For 10 crystals of space group P2_1/c, the mean nearest-neighbour distance, band gap and density below were calculated with rev-vdW-DF2 in VASP 6.6.1.

| crystal | mean nearest-neighbour distance (Å) | band gap (eV) | density (g/cm³) |
|---|---|---|---|
| InBr3 | 2.53 | 2.17 | 4.322 |
| Sb2O3 | 2.00 | 2.17 | 5.593 |
| TeH3CCl3 | 1.77 | 2.87 | 2.790 |
| MoO3 | 1.77 | 1.57 | 4.557 |
| PtI2 | 2.63 | 0.92 | 7.780 |
| PdPtS4 | 2.19 | 0.32 | 6.078 |
| InCl3 | 2.38 | 2.80 | 3.239 |
| BiBr3 | 2.89 | 2.61 | 5.239 |
| InI3 | 2.74 | 1.84 | 4.800 |
| PdSeS | 2.30 | 0.00 | 5.888 |

TeH3CCl3 has the largest band gap in the table (2.87 eV), and PdSeS has the smallest (0.00 eV). Band gap and density mostly move in opposite directions here. Compare Sb2O3 and MoO3: the band gap is 2.17 eV against 1.57 eV, the density 5.593 g/cm³ against 4.557 g/cm³, so Sb2O3 combines a larger band gap with a density that is higher. Moving one element down its group gives InCl3 2.80 eV, InBr3 2.17 eV, InI3 1.84 eV. The band gap falls throughout.